Calculation setup: PBEsol, code unnamed. The table gives distance to the site's neighbours and maximum atomic spin moment for 13 point defects in crystals that contain cobalt.

| crystal | crystal structure | defect | mean distance to neighbours (Å) | max. spin moment of an atom (μB) |
|---|---|---|---|---|
| MgCo3O4 | P2/m | Ni-doped, cell of 32 atoms | 2.064 | 2.3 |
| MnCo2Ge | Heusler | Re-doped, cell of 32 atoms | 2.471 | 3.1 |
| Co | fcc | Si-doped, cell of 27 atoms | 2.472 | 1.7 |
| Co9Cu5 | P3m1 | 3.7% Fe | 2.498 | 2.5 |
| Co3Mo | P6_3/mmc | 25% W | 2.518 | 0.3 |
| FeCo | CsCl type | 12.5% Sc | 2.518 | 2.6 |
| TaCo6Mo | P-6m2 | Ni-doped, cell of 24 atoms | 2.521 | 0.1 |
| Fe3Co5Pd2 | P3m1 | 11.1% Cu | 2.551 | 2.7 |
| Co3Ir2 | P-6m2 | 8.33% Ni | 2.568 | 1.7 |
| FeCoPt2 | Cmmm | 25% Ni | 2.650 | 3.0 |
| Co2AuSn | Pmmm | Fe-doped, +1% biaxial strain in the (100) plane, cell of 32 atoms | 2.734 | 2.4 |
| GdCo5 | P6/mmm | Lu-doped, cell of 36 atoms | 2.971 | 6.8 |
| ZrTiCoSi2 | I-4m2 | Hf-doped, cell of 25 atoms | 3.065 | 0.6 |

Of all entries, Hf-doped ZrTiCoSi2 has the largest distance to the site's neighbours, at 3.065 Å. Ni-doped MgCo3O4 has the smallest, at 2.064 Å. I see no consistent connection between maximum atomic spin moment and distance to the site's neighbours in these data.